For 19 films that contain oxygen, work function and density of states near the Fermi level were calculated with LDA in VASP and are given in the table.

```
crystal,crystal structure,film,work function (eV),DOS within 0.2 eV of the Fermi level (states/eV per atom)
Cd3NiO4(110),–,"14 Å, Ni at the surface",5.42,0.340
MgCuO2(001),I4_1/amd,4.5 Å,5.07,0.340
Co3Pd2PtSO5(100),–,"13 Å, S at the surface",5.51,0.382
Mg3Ni2O5(110),–,"8 Å, Ni at the surface",5.45,0.393
Co3Pd2PtSeO5(100),–,"13 Å, Se at the surface",5.27,0.408
TiO(010),C2/m,8.2 Å,3.07,0.411
Ti3O5(001),Cmcm,9.7 Å,3.53,0.466
Ba2IrO4(001),–,"13 Å, Ba at the surface",2.36,0.493
Ti3Se2O4(001),–,"9 Å, Se at the surface",5.49,0.520
TaNbW2O8(010),Cmmm,3.5 Å,5.20,0.524
TiNbO4(010),Cmmm,10.0 Å,4.47,0.554
VWO4(010),Cmmm,10.1 Å,5.65,0.555
CuO(101),P4_2/mmc,10.0 Å,5.72,0.593
V5Se2O8(100),–,"11 Å, Se at the surface",5.09,0.658
VO2(001),rutile,5.4 Å,5.34,0.662
Li3AlMo2O6(100),C2/m,4.5 Å,4.23,0.713
NbWO4(100),Cmmm,6.9 Å,5.44,0.730
VIrO4(100),Cmmm,9.4 Å,6.21,0.732
Mo2P2O(0001),R-3m,18.6 Å,5.01,0.763
```

In this set, work function and density of states near the Fermi level appeared unrelated. The 4 crystals that contain vanadium had a mean density of states near the Fermi level of 0.652 states/eV per atom, the others one of 0.509 states/eV per atom.